For 12 crystals of space group P3m1, we calculated density, lattice parameter a and formation energy with PBE+D3 as implemented in VASP, and the results are collected below. The mean atomic mass in the table is not a calculated result: it follows directly from the chemical formula.

```
crystal     density (g/cm³)   a (Å)  mean atomic mass (u)  formation energy (eV/atom)
InBP2                 4.326  3.6228                    47                        0.13
In6PN5                6.340  3.6405                    66                        0.06
GaBP2                 3.757  3.5008                    36                       -0.17
AlBP2                 2.609  3.4968                    25                       -0.24
Ga6PN5                5.598  3.2937                    43                       -0.39
In4Te2SeS             5.292  4.1936                   103                       -0.42
Ga3InSe4              5.051  3.8588                    80                       -0.57
Al4TeSeS2             3.151  3.7496                    47                       -0.68
Mg3Cd3Se5S            4.343  4.2342                    70                       -0.96
GaCuO2                5.584  3.2050                    41                       -1.06
Al6PN5                3.089  3.2066                    22                       -1.17
MgZn2O3               4.628  3.2793                    34                       -1.88
```

There is a clear tendency in the table for a larger lattice parameter a to come with a higher mean atomic mass. Look at AlBP2 and GaCuO2 to see that the rule is not strict: AlBP2 has a larger lattice parameter a (3.4968 Å against 3.2050 Å), but a lower mean atomic mass (25 u against 41 u). Ga6PN5 and GaBP2 form one more exception. Although GaBP2 has the larger lattice parameter a (3.5008 Å, compared with 3.2937 Å for Ga6PN5), the mean atomic mass of GaBP2 is lower, at 36 u against 43 u.